Table of maximum gap near the Fermi level and substitution energy, calculated with PBEsol in Quantum ESPRESSO, covering 8 point defects in crystals that contain aluminium.

```
crystal	crystal structure	defect	max. gap near the Fermi level (eV)	substitution energy (eV)
Al3B5N8	Cm	O-doped, cell of 32 atoms	2.018	-0.65
Zn2Al3InO8	Cm	N-doped, cell of 28 atoms	1.482	4.93
GaAlSb2	P-4m2	Se-doped, cell of 32 atoms	0.247	-0.41
LaAlO3	R-3c	Ge-doped, cell of 40 atoms	3.716	6.05
InAlN2	I-42d	Hg-doped, cell of 40 atoms	0.686	6.65
AlGa2As2P	I-4m2	Hg-doped, cell of 30 atoms	0.987	1.94
Al2GaSb3	Imm2	Sn-doped, cell of 30 atoms	0.667	0.86
AlGa2In2P5	R3m	Hf-doped, cell of 30 atoms	0.832	0.05
```

The substitution energy does not follow the maximum gap near the Fermi level in any obvious way across these crystals. Taking only the 4 crystals that contain gallium gives a mean maximum gap near the Fermi level of 0.683 eV. All other entries give 1.976 eV.

The defect energies are for neutral defects, with atoms exchanged with the pure elements.